The following table holds results for 15 crystals that contain cobalt, namely their density and volume per atom. These were computed with PET-OMat-S in UPET. No calculation is involved in the mean atomic mass, which is obtained from the formula.

| crystal | structure | mean atomic mass (u) | density (g/cm³) | volume per atom (Å³) |
|---|---|---|---|---|
| Co3Ir | R-3m | 92 | 12.639 | 12.1 |
| TiTa2Co8Ir | Cm | 89 | 12.129 | 12.2 |
| Fe2CoPt | P2/m | 91 | 11.918 | 12.7 |
| Hf3Zn2Ga3Co | P-6 | 104 | 10.364 | 16.6 |
| CoPd | NiAs type | 83 | 10.277 | 13.4 |
| Co2Pd | Immm | 75 | 9.911 | 12.5 |
| Co2NiPd | P4/mmm | 71 | 9.709 | 12.1 |
| VCoNi3Mo | C2 | 64 | 8.952 | 11.8 |
| Co5PtSi3 | Amm2 | 64 | 8.810 | 12.0 |
| Fe7Co | Cmmm | 56 | 8.169 | 11.4 |
| TiV3Co8 | P-4m2 | 56 | 7.943 | 11.7 |
| CoAuAs2S2 | P2_1 | 78 | 7.543 | 17.2 |
| V3Co4MoSi4 | P-43m | 50 | 6.111 | 13.5 |
| MnCoB4 | Pmm2 | 26 | 5.628 | 7.7 |
| Li2FeCo3O8 | R3m | 27 | 4.648 | 9.6 |

As a general tendency, the density and the mean atomic mass rise together: crystals whose density is higher usually have a higher mean atomic mass. One exception is VCoNi3Mo compared with CoAuAs2S2: its density is higher, 8.952 g/cm³ against 7.543 g/cm³, but its mean atomic mass of 64 u is lower than the 78 u of CoAuAs2S2. Density depends on the mean atomic mass and the volume per atom, and for CoAuAs2S2 the second of these decides the outcome. Each atom occupies 17.2 Å³, compared with 11.8 Å³ in VCoNi3Mo, which makes CoAuAs2S2 the less dense crystal despite its heavier atoms.